### Table of change in volume per atom and distance to the site's neighbours for point defects in crystals that contain niobium

Below are 8 point defects in crystals that contain niobium with their change in volume per atom and distance to the site's neighbours. The values come from PET-MAD-S 1.6+D3(BJ) calculations run in UPET.

\begin{tabular}{lrrrr}
\hline
crystal & crystal structure & defect & change in volume (\%) & mean distance to neighbours (Å) \\
\hline
TaNbAsP & Pc & 25\% Se & 1.110 & 2.6218 \\
YNbO4 & P2/c & Ca-doped, cell of 24 atoms & 0.956 & 2.4179 \\
TaNbO5 & Pm & 5\% Cl & 0.698 & 2.4295 \\
NbS3 & P-1 & Zr-doped, cell of 32 atoms & 0.556 & 2.6109 \\
TaNbP2 & C2 & 16.7\% Ti & -0.479 & 2.5005 \\
TaNb3Sb4 & Cm & Mo-doped, cell of 32 atoms & -0.551 & 2.7561 \\
NbP2 & C2/m & V-doped, cell of 36 atoms & -1.145 & 2.5149 \\
LiNbO2 & P6\_3/mmc & V-doped, cell of 32 atoms & -1.792 & 2.0763 \\
\hline
\end{tabular}

- The change in volume per atom does not follow the distance to the site's neighbours in any consistent way here.
- Mo-doped TaNb3Sb4 has the largest distance to the site's neighbours in the table, 2.7561 Å. The smallest distance to the site's neighbours belongs to V-doped LiNbO2, at 2.0763 Å.
- Crystals that contain oxygen, 3 in all, average 2.3079 Å in distance to the site's neighbours, against 2.6008 Å for the rest.